### Data set: transverse speed of sound, shear modulus, volume per atom and density of crystals of space group Fm-3m

What follows is a table of transverse speed of sound, shear modulus, volume per atom and density for 17 crystals of space group Fm-3m, computed with VASP at the r2SCAN level.

```
crystal    transverse speed of sound (km/s)  shear modulus (GPa)  volume per atom (Å³)  density (g/cm³)
WMo3                                   3.30                  135                  15.8            12.42
BaGe2PbO6                              3.79                  120                  11.7             8.31
VCr3                                   3.79                  106                  11.6             7.38
Ba2AlOsO6                              3.60                  102                  12.4             7.86
Sr2LuFeO6                              3.58                   84                  12.7             6.57
Ca6SiBiN2                              3.56                   47                  22.7             3.70
Ca6SiSnN2                              3.62                   40                  22.8             3.03
HfTiBr6                                2.23                   20                  36.1             4.06
CsGaCl3                                1.80                   11                  29.0             3.54
Rb2PtCl6                               1.53                    9                  27.5             3.88
K2SnCl6                                1.79                    9                  27.8             2.72
Rb2TiCl6                               1.70                    8                  27.6             2.88
K2ReBr6                                1.35                    8                  31.7             4.33
Cs2MnF6                                1.39                    8                  19.7             4.07
Cs2PtCl6                               1.33                    7                  30.5             4.08
Cs2SnCl6                               1.37                    6                  31.8             3.46
Cs2PtH6                                1.15                    6                  20.1             4.28
```

The transverse speeds of sound and shear moduli in the table broadly rise together, so that a crystal with a higher transverse speed of sound usually also has a higher shear modulus. Set against WMo3, Ca6SiSnN2 breaks the pattern: with 3.62 km/s its transverse speed of sound is higher than the 3.30 km/s of WMo3, but with 40 GPa its shear modulus is lower than the 135 GPa of WMo3. Splitting the table into the 3 crystals that contain oxygen and all others gives mean transverse speeds of sound of 3.66 km/s and 2.14 km/s, respectively. Although the transverse speed of sound of Ba2AlOsO6 is close to that of Ca6SiBiN2, at 3.60 km/s compared with 3.56 km/s, the two crystals have clearly different shear moduli, 102 GPa for Ba2AlOsO6 and 47 GPa for Ca6SiBiN2.